Listed below are 10 crystals that contain strontium with their formation energies, as obtained from PBE calculations in GPAW. The mean atomic mass is not a calculated result. It follows from the chemical formula.

| crystal | structure | mean atomic mass (u) | formation energy (eV/atom) |
|---|---|---|---|
| Sr3Zr2NbO9 | P4/mmm | 45.48 | -3.106 |
| Sr3Ti2NbO9 | P4/mmm | 39.70 | -3.044 |
| SrZrHfPbO6 | Pm | 66.05 | -2.886 |
| Sr2TiPbO6 | Amm2 | 52.63 | -2.341 |
| Sr2MnFeO6 | Fm-3m | 38.20 | -2.064 |
| RbSrIBr2 | P4/mmm | 91.96 | -1.941 |
| Sr2PdIrO6 | I4/m | 56.99 | -1.508 |
| Sr2ZrSnS6 | P-3m1 | 57.75 | -1.306 |
| Sr2Pb2Bi3Cl3 | Cm | 132.29 | -1.082 |
| BaSrTi2Te6 | P-6m2 | 108.63 | -1.001 |

Across the table, the formation energy ranges from -3.106 eV/atom for Sr3Zr2NbO9 to -1.001 eV/atom for BaSrTi2Te6. A higher mean atomic mass mostly goes with a higher formation energy in this set. An exception is Sr3Zr2NbO9: its mean atomic mass is higher than that of Sr2MnFeO6 (45.48 u against 38.20 u), but its formation energy is lower (-3.106 eV/atom against -2.064 eV/atom). Mean atomic mass: 66.05 u (SrZrHfPbO6) against 56.99 u (Sr2PdIrO6). Formation energy: -2.886 eV/atom (SrZrHfPbO6) against -1.508 eV/atom (Sr2PdIrO6). Here too the mean atomic mass of SrZrHfPbO6 is higher and its formation energy is lower, contrary to the tendency. Among the 6 crystals that contain oxygen, the formation energy averages -2.492 eV/atom. The other crystals average -1.333 eV/atom.